### Crystals that contain vanadium: density of states near the Fermi level, Poisson's ratio and Young's modulus

Given below are density of states near the Fermi level, Poisson's ratio and Young's modulus of 6 crystals that contain vanadium, as calculated with PBEsol using the unnamed code.

| crystal | DOS within 0.2 eV of the Fermi level (states/eV per atom) | Poisson's ratio | Young's modulus (GPa) |
|---|---|---|---|
| TiVC (P4/nmm) | 0.77 | 0.263 | 313.06 |
| TiVAs (P4/nmm) | 0.65 | 0.259 | 190.82 |
| VSiC2 (R3m) | 0.53 | 0.306 | 247.15 |
| Nb2VCN2 (Amm2) | 0.49 | 0.243 | 490.72 |
| TiVN (P4/nmm) | 0.46 | 0.264 | 346.65 |
| VMoN2 (P-6m2) | 0.46 | 0.229 | 598.17 |

A higher Young's modulus mostly goes with a lower density of states near the Fermi level here. Against this trend, the density of states near the Fermi level of TiVC (0.77 states/eV per atom) is higher than that of TiVAs (0.65 states/eV per atom), even though the Young's modulus of TiVC (313.06 GPa) is higher than that of TiVAs (190.82 GPa). The mean Young's modulus is 478.51 GPa for the 3 crystals that contain nitrogen and 250.34 GPa for all others.